The table below lists the ionisation energy, electron affinity and minimum direct gap of 16 films that contain gallium, as calculated with HSE06@PBE in GPAW 26.7.0. Before these calculations, the structures were relaxed with a different method, PBEsol.

```json
[
  {"crystal": "GaAlSb2(11-20)", "crystal structure": "R3m", "film": "8.7 Å", "ionisation energy (eV)": 4.94, "electron affinity (eV)": 3.793, "minimum direct gap (eV)": 1.54},
  {"crystal": "GaAs(10-10)", "crystal structure": "–", "film": "10 Å, As at the surface", "ionisation energy (eV)": 5.28, "electron affinity (eV)": 3.647, "minimum direct gap (eV)": 1.65},
  {"crystal": "AlGaPN(010)", "crystal structure": "Cm", "film": "7.0 Å", "ionisation energy (eV)": 5.34, "electron affinity (eV)": 3.531, "minimum direct gap (eV)": 1.81},
  {"crystal": "Ga2InAs2P(100)", "crystal structure": "I-4m2", "film": "4.0 Å", "ionisation energy (eV)": 5.37, "electron affinity (eV)": 3.497, "minimum direct gap (eV)": 1.87},
  {"crystal": "Ga2AsP(110)", "crystal structure": "I-42d", "film": "5.9 Å", "ionisation energy (eV)": 5.55, "electron affinity (eV)": 4.688, "minimum direct gap (eV)": 1.16},
  {"crystal": "Al2GaAs3(100)", "crystal structure": "I-4m2", "film": "10.0 Å", "ionisation energy (eV)": 5.59, "electron affinity (eV)": 4.212, "minimum direct gap (eV)": 1.92},
  {"crystal": "Ga3As2P(10-10)", "crystal structure": "–", "film": "10 Å, P at the surface", "ionisation energy (eV)": 5.59, "electron affinity (eV)": 3.773, "minimum direct gap (eV)": 1.81},
  {"crystal": "GaIn2P3(11-20)", "crystal structure": "P3m1", "film": "6.1 Å", "ionisation energy (eV)": 5.69, "electron affinity (eV)": 4.519, "minimum direct gap (eV)": 1.51},
  {"crystal": "Ga5As3P2(100)", "crystal structure": "Imm2", "film": "3.9 Å", "ionisation energy (eV)": 5.77, "electron affinity (eV)": 3.443, "minimum direct gap (eV)": 2.33},
  {"crystal": "Ga2AsN(010)", "crystal structure": "Cm", "film": "5.3 Å", "ionisation energy (eV)": 5.92, "electron affinity (eV)": 3.874, "minimum direct gap (eV)": 2.30},
  {"crystal": "GaAlAs2(11-20)", "crystal structure": "P3m1", "film": "4.0 Å", "ionisation energy (eV)": 6.05, "electron affinity (eV)": 3.436, "minimum direct gap (eV)": 2.61},
  {"crystal": "Ga2SeS(100)", "crystal structure": "Pmn2_1", "film": "3.7 Å", "ionisation energy (eV)": 6.24, "electron affinity (eV)": 4.436, "minimum direct gap (eV)": 2.23},
  {"crystal": "GaAlP2(11-20)", "crystal structure": "R3m", "film": "3.9 Å", "ionisation energy (eV)": 6.28, "electron affinity (eV)": 3.483, "minimum direct gap (eV)": 2.97},
  {"crystal": "Al3GaS6(010)", "crystal structure": "Cm", "film": "3.6 Å", "ionisation energy (eV)": 6.30, "electron affinity (eV)": 3.596, "minimum direct gap (eV)": 2.71},
  {"crystal": "GaInO3(001)", "crystal structure": "C2/m", "film": "11.8 Å", "ionisation energy (eV)": 7.90, "electron affinity (eV)": 5.743, "minimum direct gap (eV)": 2.18},
  {"crystal": "Ga2O3(100)", "crystal structure": "–", "film": "12 Å, Ga at the surface", "ionisation energy (eV)": 8.39, "electron affinity (eV)": 4.420, "minimum direct gap (eV)": 3.97}
]
```

The ionisation energy is highest for Ga2O3(100), which reaches 8.39 eV, and lowest for GaAlSb2(11-20), which has 4.94 eV. A general tendency may be observed here: the larger the minimum direct gap, the higher, as a rule, the ionisation energy. One exception is Ga2InAs2P(100). Its minimum direct gap of 1.87 eV exceeds the 1.51 eV of GaIn2P3(11-20), while its ionisation energy, at 5.37 eV, is lower than that of GaIn2P3(11-20), at 5.69 eV.